Crystals that contain aluminium compared by formation energy and volume per atom

The table lists the formation energy and volume per atom of 9 crystals that contain aluminium, calculated with PET-OMAD-S in UPET 0.3.1. These calculations say nothing about whether each crystal can be made. Some of the crystals exist only on paper.

| crystal | structure | formation energy (eV/atom) | volume per atom (Å³) |
|---|---|---|---|
| HfAlTlBi2 | P-4m2 | 0.145 | 31.0 |
| AlInBi2 | P3m1 | 0.097 | 34.9 |
| AlCu | P3m1 | -0.038 | 13.5 |
| AlGa2In3N6 | Amm2 | -0.093 | 11.0 |
| AlGa7Sb2As6 | R3 | -0.156 | 22.1 |
| TiAl4W | Amm2 | -0.230 | 15.3 |
| Al5GaAs5P | Pm | -0.430 | 22.4 |
| YAlGaN3 | P3m1 | -0.974 | 10.6 |
| Sc2Al3GaN6 | P-1 | -1.312 | 9.5 |

There is a general tendency for the formation energy to be higher where the volume per atom is larger. Al5GaAs5P and AlCu run against this tendency. Although the volume per atom of Al5GaAs5P is larger, 22.4 Å³ as against 13.5 Å³, its formation energy (-0.430 eV/atom) is lower than that of AlCu (-0.038 eV/atom).